For 10 films with (11-20) faces I ran PBE calculations in GPAW to get the work function and surface energy. The values are in the table.

| crystal | crystal structure | film | work function (eV) | surface energy (J/m²) |
|---|---|---|---|---|
| Ti(11-20) | hcp | 5.9 Å | 3.17 | 1.9 |
| Al3NiCu(11-20) | P3m1 | 8.2 Å | 4.63 | 1.3 |
| InNi4Sb(11-20) | P-6m2 | 8.6 Å | 4.53 | 1.0 |
| YCd2(11-20) | P6/mmm | 7.4 Å | 3.91 | 1.0 |
| SrZnAlSi2(11-20) | P3m1 | 8.3 Å | 3.96 | 0.8 |
| Li3ZnSn(11-20) | R3m | 6.8 Å | 3.86 | 0.6 |
| CrCuS2(11-20) | R3m | 5.3 Å | 5.03 | 0.6 |
| MgPb(11-20) | R-3m | 5.3 Å | 3.71 | 0.4 |
| GeSn2Pb(11-20) | P3m1 | 9.2 Å | 3.89 | 0.3 |
| TlBi2(11-20) | P6/mmm | 8.6 Å | 3.93 | 0.2 |

Of all rows, Ti(11-20) shows the highest surface energy, at 1.9 J/m². The lowest surface energy belongs to TlBi2(11-20), at 0.2 J/m². I find no clear relation between the surface energy and the work function in this table.